Table of entropy at 298 K and transverse speed of sound for crystals of three elements

The entropy at 298 K and transverse speed of sound of 8 crystals of three elements are tabulated below. I obtained them from calculations with r2SCAN, carried out in VASP 6.6.1.

```
crystal           entropy at 298 K (J/(K·mol of atoms))  transverse speed of sound (km/s)
Mg3HgTe4 (P-43m)                                     42                             1.693
Mg4Te3Se (P-43m)                                     36                             2.004
Mg2TeSe (P-4m2)                                      35                             2.096
IrSbSe (P2_13)                                       32                             2.894
Al2InNi3 (P-3m1)                                     30                             2.919
IrSbS (P2_13)                                        28                             3.080
Mo3P2C (R32)                                         20                             4.347
Mo3PC2 (R32)                                         17                             4.787
```

Without exception, the order by transverse speed of sound runs opposite to the order by entropy at 298 K. Mean entropy at 298 K: 38 J/(K·mol of atoms) for the 3 crystals that contain tellurium, 25 J/(K·mol of atoms) for the others. The entropy at 298 K ranges from 17 J/(K·mol of atoms) for Mo3PC2 to 42 J/(K·mol of atoms) for Mg3HgTe4.